Table of effective electron mass, density, mean nearest-neighbour distance and band gap for crystals that contain oxygen

Here are the effective electron mass, density, mean nearest-neighbour distance and band gap of 12 crystals that contain oxygen, as obtained from AM05 calculations with VASP 6.6.1.

```
crystal            structure  electron mass (mₑ)  density (g/cm³)  mean nearest-neighbour distance (Å)  band gap (eV)
PbZrO3      cubic perovskite               0.270              8.1                                 2.24           2.36
Ba2TiPbO6             P4/mmm               0.293              7.4                                 2.18           0.78
BaNaTiBiO6             F-43m               0.347              6.4                                 2.15           0.75
BaSn2PbO6               Amm2               0.369              8.1                                 2.17           1.26
Na2GeO3               Cmc2_1               0.433              3.3                                 1.93           3.17
LiZr2BiO6             P4/mmm               0.454              6.0                                 2.20           1.89
K2PbO3                  Cmcm               0.460              4.8                                 2.27           1.18
Ge2CO6                  C222               0.485              3.5                                 1.55           3.13
SiO2                    C2/c               0.565              2.1                                 1.61           5.75
Sr3Ti2O7              I4/mmm               0.581              5.1                                 2.11           1.85
ZrAl2PbO6             P4/mmm               0.689              7.4                                 1.98           1.81
TiSiO4                 F-43m               3.711              1.9                                 1.66           4.05
```

Of all entries, SiO2 has the largest band gap (5.75 eV), while the band gap of BaNaTiBiO6 is smallest (0.75 eV). The band gap and the density tend to move in opposite directions in this table.

The trend breaks for PbZrO3 and K2PbO3. Although PbZrO3 has the larger band gap of the two (2.36 eV and 1.18 eV), its density is higher, at 8.1 g/cm³ against 4.8 g/cm³. A further exception is BaSn2PbO6 compared with BaNaTiBiO6. Its band gap is larger (1.26 eV vs. 0.75 eV), while its density is higher (8.1 g/cm³ vs. 6.4 g/cm³). The calculations do not settle whether each of these crystals can be made. Some are paper structures only.